### Calculated gap between filled and empty levels and defect formation energy of point defects in crystals that contain selenium

For 10 point defects in crystals that contain selenium, the table gives the gap between filled and empty levels and defect formation energy as calculated with rVV10 in Quantum ESPRESSO.

```
crystal,crystal structure,defect,gap between filled and empty levels (eV),defect formation energy (eV)
GeSnSe2,Pmc2_1,"Ge-on-Sn antisite, cell of 32 atoms",0.7,0.42
Sn2SeS,Pmn2_1,"S-on-Se antisite, cell of 32 atoms",0.8,-0.26
Ge8Te3Se3S2,Pm,"Te interstitial, cell of 33 atoms",0.5,2.00
PdSeS,P2_1/c,"S vacancy, cell of 23 atoms",0.0,2.02
GeSb2Te2Se2,–,"Ge vacancy, sheet, cell of 27 atoms",0.6,1.15
Mo4Te3Se3S2,P3m1,"Te vacancy (site 1 of 3), cell of 35 atoms",0.0,1.76
Ge4TeSeS2,Pm,"Ge-on-Se antisite, cell of 32 atoms",0.0,2.07
Ge4TeSe2S,Pm,"Ge vacancy (next to 2 Se and 1 Te), cell of 31 atoms",0.0,1.13
WTeSe,P6_3mc,"W-on-Te antisite, cell of 24 atoms",0.0,4.27
Ge3SnSe2S2,Pm,"S interstitial, cell of 33 atoms",0.9,0.80
```

- Where the gap between filled and empty levels is larger, the defect formation energy is mostly lower.
- One exception is the Te interstitial in Ge8Te3Se3S2, whose gap between filled and empty levels (0.5 eV) is larger than that of the Ge vacancy in Ge4TeSe2S (0.0 eV) while its defect formation energy (2.00 eV) is higher than that of the Ge vacancy in Ge4TeSe2S (1.13 eV).
- For the 3 crystals that contain tin, the mean gap between filled and empty levels is 0.8 eV, compared with 0.2 eV for the rest.